Here we look at 8 crystals that contain germanium. Their density of states near the Fermi level, volume per atom and density, as listed below, are results of calculations with rev-vdW-DF2, performed in VASP 6.6.1. Unlike the other columns, the mean atomic mass does not come from the calculations but from the formula of each crystal.

```
crystal            mean atomic mass (u)  DOS within 0.2 eV of the Fermi level (states/eV per atom)  volume per atom (Å³)  density (g/cm³)
Hf3GeSn2 (P-6m2)                  140.9                                                       0.45                22.921            10.21
GePb4C3 (Pmm2)                    117.2                                                       0.46                21.960             8.86
HfTiSi2Ge2 (F222)                  71.3                                                       0.35                16.100             7.35
Mo2GeSnTe6 (R3)                   114.9                                                       0.46                28.994             6.58
Cu2Ge2TeSe3 (Pm)                   79.6                                                       0.43                20.363             6.49
TiVSi2Ge2 (F222)                   50.0                                                       0.38                14.413             5.77
Ge2As2O5 (P-3m1)                   41.7                                                       0.06                13.186             5.25
Si3GeSn2C4 (P3m1)                  44.2                                                       0.16                14.604             5.03
```

When we compare mean atomic mass and density of states near the Fermi level, we find that the two tend to rise together: a higher mean atomic mass mostly goes with a higher density of states near the Fermi level. The trend does not hold for Hf3GeSn2 and Mo2GeSnTe6. Although the mean atomic mass of Hf3GeSn2 is higher (140.9 u compared with 114.9 u), its density of states near the Fermi level of 0.45 states/eV per atom is lower than the 0.46 states/eV per atom of Mo2GeSnTe6.